Maximum zone-centre phonon frequency without LO shift, volume per atom and minimum optical phonon frequency in a set of crystals that contain oxygen

Listed below are 10 crystals that contain oxygen together with their maximum zone-centre phonon frequency without LO shift, volume per atom and minimum optical phonon frequency, each obtained from a PET-OMat-S+D3(BJ) calculation in UPET.

| crystal | structure | max. phonon at Γ, no LO shift (cm⁻¹) | volume per atom (Å³) | min. optical phonon at Γ (cm⁻¹) |
|---|---|---|---|---|
| HfVO4 | P2_1 | 749 | 10.4 | 137.0 |
| LuCrO3 | Pnma | 672 | 10.7 | 75.7 |
| CoAgO2 | R-3m | 673 | 10.9 | 88.2 |
| WMoO4 | Cm | 663 | 11.6 | 172.2 |
| MgZnO2 | Pmc2_1 | 554 | 12.0 | 97.6 |
| RbLaMgMoO6 | F-43m | 804 | 12.6 | −169.7 |
| TaNbV2O10 | Pm | 941 | 12.6 | −418.7 |
| BaSrTiSnO6 | Pmmm | 751 | 13.2 | −244.3 |
| TaNbSb2O10 | Pm | 955 | 14.0 | −33.8 |
| Ti3GeO8 | P312 | 1006 | 22.1 | 12.2 |

Of the crystals listed, Ti3GeO8 has the largest volume per atom, at 22.1 Å³, and HfVO4 the smallest volume per atom, at 10.4 Å³. There is a general tendency for the volume per atom to be larger where the maximum zone-centre phonon frequency without LO shift is higher, although the pattern is not strict. HfVO4 and MgZnO2 illustrate an exception: the maximum zone-centre phonon frequency without LO shift of HfVO4 (749 cm⁻¹) is higher than that of MgZnO2 (554 cm⁻¹), but the volume per atom of HfVO4 (10.4 Å³) is smaller than that of MgZnO2 (12.0 Å³). Negative frequencies in the table denote imaginary modes. Where one appears, the structure is not stable in the form given.